**A table of crystals of the CsCl type with their lattice parameter a and density**

We consider 7 crystals of the CsCl type. Their lattice parameter a and density, given in the table, are results of RPBE calculations carried out in GPAW. It should be kept in mind that the mean atomic mass follows from the formula alone and is not a computed result.

```
crystal  a (Å)  density (g/cm³)  mean atomic mass (u)
SnS       3.59             5.43                 75.38
CuO       2.67             6.92                 39.77
LiHg      3.43             8.57                103.77
InPd      3.33             9.92                110.62
GaF       3.19             4.52                 44.36
AlO       2.79             3.28                 21.49
TiNi      3.04             6.31                 53.28
```

The lattice parameter a ranges from 2.67 Å for CuO to 3.59 Å for SnS. A general tendency may be observed here: the larger the lattice parameter a, the higher, as a rule, the mean atomic mass. The tendency does not hold in every case. Compare SnS and InPd: the former has the larger lattice parameter a (3.59 Å against 3.33 Å), but its mean atomic mass is lower (75.38 u against 110.62 u).